Films that contain silicon: surface energy, ionisation energy, electron affinity and band gap

Below you'll find surface energy, ionisation energy, electron affinity and band gap for 11 films that contain silicon. These are calculated values (r2SCAN, run in the unnamed plane-wave code).

```
crystal,crystal structure,film,surface energy (J/m²),ionisation energy (eV),electron affinity (eV),band gap (eV)
KAgSiO3(001),C2/c,10.0 Å,-0.14,4.06,1.53,2.534
Ti2Pt2SiGe(11-20),R3m,10.4 Å,2.20,4.33,4.12,0.211
WSiO4(110),I4_1md,6.5 Å,1.13,4.88,4.33,0.548
Si3Ge2SnC2(11-20),P3m1,9.0 Å,0.81,4.89,4.66,0.238
MgSiO3(001),C2/m,11.1 Å,1.70,6.32,2.93,3.397
SiO2(110),C222_1,13.2 Å,1.97,6.60,4.18,2.416
Li2SiO3(110),Cmc2_1,4.6 Å,1.68,6.79,2.07,4.715
SiS2(110),I-42d,7.8 Å,0.67,7.01,4.29,2.726
ThHfSi2O8(100),I-4m2,3.4 Å,1.01,7.25,3.00,4.256
ThSiO4(110),I4_1/amd,10.1 Å,1.25,7.27,2.53,4.739
K2SiF6(110),Fm-3m,11.4 Å,0.23,8.75,0.80,7.954
```

Going up in ionisation energy, the band gap mostly goes up as well: a higher ionisation energy tends to come with a larger band gap. Si3Ge2SnC2(11-20) doesn't fit that tendency. Its ionisation energy is higher than that of KAgSiO3(001) (4.89 eV against 4.06 eV), yet its band gap is smaller (0.238 eV against 2.534 eV). Of all the crystals listed, K2SiF6(110) has the highest ionisation energy and KAgSiO3(001) the lowest ionisation energy: 8.75 eV and 4.06 eV, respectively.